Table of density of states near the Fermi level and work function: films with (111) faces

For 13 films with (111) faces, the density of states near the Fermi level and work function were calculated with PBEsol, using VASP. The values are collected below.

<table>
<tr><th>crystal</th><th>crystal structure</th><th>film</th><th>DOS within 0.2 eV of the Fermi level (states/eV per atom)</th><th>work function (eV)</th></tr>
<tr><td>Ga4Au3Sb2(111)</td><td>–</td><td>10 Å, Sb at the surface</td><td>0.336</td><td>4.2</td></tr>
<tr><td>La2MnGa3Cd3(111)</td><td>–</td><td>10 Å, Cd at the surface</td><td>0.983</td><td>3.9</td></tr>
<tr><td>Ru2P(111)</td><td>antifluorite</td><td>15.8 Å</td><td>1.234</td><td>4.7</td></tr>
<tr><td>Au2Rh3(111)</td><td>–</td><td>11 Å, Au at the surface</td><td>1.137</td><td>5.3</td></tr>
<tr><td>TaRu3(111)</td><td>Cu3Au type</td><td>8.9 Å</td><td>1.032</td><td>4.8</td></tr>
<tr><td>LiZn(111)</td><td>–</td><td>14 Å, Zn at the surface</td><td>0.402</td><td>4.1</td></tr>
<tr><td>ZnAg3(111)</td><td>Cu3Au type</td><td>9.2 Å</td><td>0.424</td><td>4.7</td></tr>
<tr><td>Cu(111)</td><td>fcc</td><td>16.5 Å</td><td>0.310</td><td>4.9</td></tr>
<tr><td>Co3Cu2Si4(111)</td><td>–</td><td>9 Å, Cu at the surface</td><td>0.359</td><td>4.4</td></tr>
<tr><td>Zr9Tl2Cd(111)</td><td>–</td><td>8 Å, Tl at the surface</td><td>1.733</td><td>4.1</td></tr>
<tr><td>Al2Au3(111)</td><td>–</td><td>12 Å, Al at the surface</td><td>0.422</td><td>4.3</td></tr>
<tr><td>FeCo3(111)</td><td>Cu3Au type</td><td>6.0 Å</td><td>0.939</td><td>5.1</td></tr>
<tr><td>Al2Pt(111)</td><td>antifluorite</td><td>10.2 Å</td><td>0.418</td><td>4.3</td></tr>
</table>

The largest work function in the set belongs to Au2Rh3(111) at 5.3 eV, the smallest to La2MnGa3Cd3(111) at 3.9 eV. Sorted by density of states near the Fermi level, the crystals show no clear pattern in their work functions.